The table lists the density, formation energy and mean nearest-neighbour distance of 11 crystals of space group C2/m that contain cobalt, calculated with MACE-MPA-0 in MACE. The mean atomic mass requires no calculation, since it is fixed by the chemical formula.

```
crystal	density (g/cm³)	formation energy (eV/atom)	mean atomic mass (u)	mean nearest-neighbour distance (Å)
Al8CoNi3	4.1	-0.4156	37.57	2.44
Al4Co3	4.7	-0.2313	40.68	2.39
Co2NiRuSi8	5.1	-0.4151	41.86	2.33
ZrNbCo4Si4	6.8	-0.6903	53.22	2.34
Fe2Co5	8.5	0.0311	58.05	2.46
CoCu4	8.8	0.1011	62.62	2.51
CoNiRuGe6	7.5	-0.1520	72.72	2.48
Co2Ru	10.0	0.1692	72.98	2.53
FeCoW4B4	14.2	-0.4605	89.34	2.10
Mn3CoTe4	7.0	-0.0952	91.77	2.75
CoPt2Rh	15.9	-0.0074	138.00	2.70
```

The lowest density in the table is that of Al8CoNi3 (4.1 g/cm³), and the highest density is that of CoPt2Rh (15.9 g/cm³). A higher mean atomic mass generally goes with a higher density in this set.

Mn3CoTe4 and CoCu4 run counter to this trend. The mean atomic mass is 91.77 u for Mn3CoTe4 and 62.62 u for CoCu4, whereas the density is 7.0 g/cm³ and 8.8 g/cm³, so that the density of Mn3CoTe4 is lower despite its higher mean atomic mass. The volume per atom is 21.6 Å³ for Mn3CoTe4 and 11.8 Å³ for CoCu4. This difference outweighs the heavier atoms of Mn3CoTe4, which is why Mn3CoTe4 is the less dense crystal. A mean density of 5.6 g/cm³ is found for the 3 crystals that contain nickel, against 9.5 g/cm³ for the rest.